Crystals that contain tellurium compared by shear modulus and bulk modulus

The table below lists the shear modulus and bulk modulus of 14 crystals that contain tellurium, all calculated with PET-OMat-S in UPET 0.3.1.

\begin{tabular}{lrrr}
\hline
crystal & structure & shear modulus (GPa) & bulk modulus (GPa) \\
\hline
Al6Ag2As3PTe4 & Fmm2 & 21 & 54 \\
LiScTeS & Pmm2 & 30 & 50 \\
AlCuTe2 & I-42d & 21 & 50 \\
Mg3Cd3TeS5 & P3m1 & 17 & 49 \\
ZnTe & P6\_422 & 26 & 47 \\
Sn6Te3Se2S & C2/m & 20 & 45 \\
Ti4TeSe2S5 & Cm & 22 & 41 \\
Pb3Te2Se & P-6m2 & 14 & 40 \\
Mg4Te2SeS & P3m1 & 14 & 40 \\
Zn2CdTe3 & Cm & 18 & 39 \\
HgZnTe2 & P6\_3mc & 16 & 38 \\
Mg3CdTe4 & Cm & 12 & 35 \\
CdTe & wurtzite & 13 & 32 \\
ScAlCdTe2S2 & C2 & 12 & 25 \\
\hline
\end{tabular}

The highest bulk modulus belongs to Al6Ag2As3PTe4 (54 GPa), while ScAlCdTe2S2 has the lowest (25 GPa). The bulk modulus and the shear modulus are broadly linked, in that crystals with a higher bulk modulus mostly show a higher shear modulus. Compare Mg3Cd3TeS5 and Ti4TeSe2S5: the bulk modulus is higher for Mg3Cd3TeS5 (49 GPa, against 41 GPa), while the shear modulus is lower (17 GPa, against 22 GPa). Of the crystals in the table, 5 contain cadmium. Their mean bulk modulus is 36 GPa, against 45 GPa for the others.